The table lists mean nearest-neighbour distance and surface energy for 11 films with (100) faces. All values were calculated with PET-OMat-S in UPET 0.3.1.

| crystal | crystal structure | film | mean nearest-neighbour distance (Å) | surface energy (J/m²) |
|---|---|---|---|---|
| GaSb(100) | I-4m2 | 13.6 Å | 2.8659 | 0.25 |
| Sn4PbSe5(100) | I4/mmm | 8.5 Å | 2.8257 | 0.18 |
| Zn3Ge(100) | I4/mmm | 4.0 Å | 2.7607 | 0.62 |
| NbMoAs4(100) | C2/m | 12.6 Å | 2.7033 | 0.14 |
| Sr2ZnAsP(100) | Cmc2_1 | 6.3 Å | 2.6652 | 0.80 |
| SrZnPdSi2(100) | I-4m2 | 8.5 Å | 2.5950 | 0.90 |
| WSi2(100) | I4/mmm | 8.1 Å | 2.5682 | 2.55 |
| TiSi(100) | Pnma | 13.1 Å | 2.4745 | 2.27 |
| AlCo2Pt(100) | I4/mmm | 3.6 Å | 2.4396 | 2.00 |
| ZrTiN(100) | Pmn2_1 | 6.3 Å | 2.0415 | 2.08 |
| Hf3WO8(100) | Cmmm | 6.8 Å | 1.9910 | 0.96 |

Of all crystals in the table, WSi2(100) has the highest surface energy, with 2.55 J/m². NbMoAs4(100) has the lowest, with 0.14 J/m². As a rule, the mean nearest-neighbour distance is smaller in crystals whose surface energy is higher. The tendency does not hold for every pair. For WSi2(100), the surface energy is higher than for Hf3WO8(100) (2.55 J/m² and 0.96 J/m²), but the mean nearest-neighbour distance is larger (2.5682 Å and 1.9910 Å). Of the crystals in the table, 3 contain silicon. Their mean surface energy is 1.91 J/m². For the rest the mean is 0.88 J/m².